For each of 12 crystals that contain sulfur the table gives density of states near the Fermi level and net spin moment per atom from LDA calculations run in CP2K. The calculations use structures relaxed previously with PBE+D3(BJ).

| crystal | DOS within 0.2 eV of the Fermi level (states/eV per atom) | net moment per atom (μB) |
|---|---|---|
| MnGa2S4 (R3m) | 0.3 | 0.628 |
| VSn2Se3S3 (Cm) | 0.4 | 0.053 |
| VSn2S6 (C2/m) | 0.4 | 0.105 |
| VAsSe2S2 (P3m1) | 0.5 | 0.123 |
| V2AsPS6 (Cm) | 0.5 | 0.400 |
| ZrVSe2S2 (Pm) | 0.5 | 0.168 |
| TiPS3 (R-3) | 0.5 | 0.068 |
| VBiSe2S2 (P3m1) | 0.6 | 0.124 |
| VSeS (P6_3mc) | 0.6 | 0.221 |
| VSbS4 (P-6m2) | 0.6 | 0.104 |
| VInSe2S2 (P3m1) | 0.7 | 0.125 |
| CoSO (P3m1) | 1.0 | 0.119 |

A plot of net spin moment per atom against density of states near the Fermi level for these crystals would show scatter rather than a trend. The largest net spin moment per atom belongs to MnGa2S4, at 0.628 μB, and the smallest net spin moment per atom to VSn2Se3S3, at 0.053 μB.